**Results for crystals of space group Pmn2_1: densities of states near the Fermi level**

This table gives the densities of states near the Fermi level of 8 crystals of space group Pmn2_1 as calculated with RPBE in VASP. All calculations start from structures that were relaxed earlier with PBEsol. Mean atomic masses were worked out from the formulas and do not depend on the method of calculation.

```
crystal  DOS within 0.2 eV of the Fermi level (states/eV per atom)  mean atomic mass (u)
NiPdGe2                                                      0.305                  77.6
NiAuGe2                                                      0.484                 100.2
AuPdGe2                                                      0.386                 112.2
TiPtSi2                                                      0.428                  74.8
ZrNiGe2                                                      0.393                  73.8
AuRuGe2                                                      0.320                 110.8
CuAuGe2                                                      0.318                 101.4
NiPdSi2                                                      0.291                  55.3
```

No crystal here exceeds NiAuGe2 in density of states near the Fermi level, which reaches 0.484 states/eV per atom, and none falls below NiPdSi2, which comes to 0.291 states/eV per atom. Sorting by density of states near the Fermi level does not put the mean atomic mass values into any recognisable order.